**On the minimum direct gaps of crystals that contain phosphorus**

The table below lists the minimum direct gaps of 8 crystals that contain phosphorus, as they were calculated with PW91 in GPAW. The crystal structures had been relaxed beforehand with PBEsol. No calculation was needed for the mean atomic mass, which was obtained from the formula of each crystal.

```json
[
  {"crystal": "Al3PN2", "structure": "Cmc2_1", "mean atomic mass (u)": 23.32, "minimum direct gap (eV)": 2.60},
  {"crystal": "Al3As2P", "structure": "Cmc2_1", "mean atomic mass (u)": 43.63, "minimum direct gap (eV)": 2.00},
  {"crystal": "AlInP2", "structure": "P3m1", "mean atomic mass (u)": 50.94, "minimum direct gap (eV)": 1.61},
  {"crystal": "ZnP2", "structure": "P4_12_12", "mean atomic mass (u)": 42.44, "minimum direct gap (eV)": 1.54},
  {"crystal": "AlGa7P8", "structure": "P3m1", "mean atomic mass (u)": 47.68, "minimum direct gap (eV)": 1.46},
  {"crystal": "AlInAsP", "structure": "Pm", "mean atomic mass (u)": 61.92, "minimum direct gap (eV)": 1.08},
  {"crystal": "Al2GaInAs3P", "structure": "Amm2", "mean atomic mass (u)": 61.78, "minimum direct gap (eV)": 0.54},
  {"crystal": "InCuPCl", "structure": "I2_12_12_1", "mean atomic mass (u)": 61.20, "minimum direct gap (eV)": 0.45}
]
```

- Among the crystals of the table, Al3PN2 had the largest minimum direct gap, at 2.60 eV, and InCuPCl the smallest, at 0.45 eV.
- The minimum direct gap and the mean atomic mass largely ran against each other: a larger minimum direct gap usually came with a lower mean atomic mass.
- An exception was found in AlInAsP and InCuPCl. Although the minimum direct gap was larger for AlInAsP (1.08 eV) than for InCuPCl (0.45 eV), the mean atomic mass of AlInAsP was higher: 61.92 u against 61.20 u.

Calculations of this kind did not show whether all of these crystals could be made, and some of them existed only on paper.